# Values of transverse speed of sound, c-axis phonon-limited resistivity at 300 K, Young's modulus and lattice parameter a in crystals of space group P3m1 that contain nitrogen

For 13 crystals of space group P3m1 that contain nitrogen I have put together the transverse speed of sound, c-axis phonon-limited resistivity at 300 K, Young's modulus and lattice parameter a below. None of these numbers are measured. They come from PBEsol calculations run in the unnamed code.

<table>
<tr><th>crystal</th><th>transverse speed of sound (km/s)</th><th>c-axis phonon-limited resistivity at 300 K (μΩ cm)</th><th>Young's modulus (GPa)</th><th>a (Å)</th></tr>
<tr><td>Nb4MoCN4</td><td>5.0</td><td>1559</td><td>528.3</td><td>2.94</td></tr>
<tr><td>Ta2Nb2CN3</td><td>4.3</td><td>354</td><td>520.9</td><td>2.98</td></tr>
<tr><td>ZrNb2VN4</td><td>4.8</td><td>134</td><td>453.6</td><td>2.96</td></tr>
<tr><td>TaV2CN2</td><td>4.8</td><td>128</td><td>534.6</td><td>2.83</td></tr>
<tr><td>Ta2NbCN2</td><td>4.1</td><td>109</td><td>534.8</td><td>2.96</td></tr>
<tr><td>NbVN2</td><td>2.6</td><td>77</td><td>115.3</td><td>3.07</td></tr>
<tr><td>ZrTaNb2N4</td><td>4.5</td><td>67</td><td>499.3</td><td>3.00</td></tr>
<tr><td>Zr2TaC2N</td><td>4.4</td><td>31</td><td>447.6</td><td>3.23</td></tr>
<tr><td>ZrMoN</td><td>3.8</td><td>17</td><td>292.7</td><td>3.15</td></tr>
<tr><td>Ta2Nb2CN</td><td>3.3</td><td>17</td><td>327.3</td><td>3.11</td></tr>
<tr><td>Zr2HfC2N</td><td>4.6</td><td>16</td><td>450.6</td><td>3.26</td></tr>
<tr><td>Zr2HfCN2</td><td>4.4</td><td>14</td><td>436.9</td><td>3.24</td></tr>
<tr><td>ZrHf2TaN4</td><td>3.7</td><td>12</td><td>429.5</td><td>3.09</td></tr>
</table>

Of the crystals in the table, Nb4MoCN4 has the highest c-axis phonon-limited resistivity at 300 K (1559 μΩ cm) and ZrHf2TaN4 the lowest c-axis phonon-limited resistivity at 300 K (12 μΩ cm). As a rough guide, the crystals whose lattice parameter a is larger are mostly the ones whose c-axis phonon-limited resistivity at 300 K is lower. The tendency does not hold for Zr2TaC2N and ZrHf2TaN4. Although Zr2TaC2N has a larger lattice parameter a (3.23 Å against 3.09 Å), its c-axis phonon-limited resistivity at 300 K (31 μΩ cm) is higher than that of ZrHf2TaN4 (12 μΩ cm).

Calculations of this sort don't establish that each crystal can be made, and some of them exist only on paper.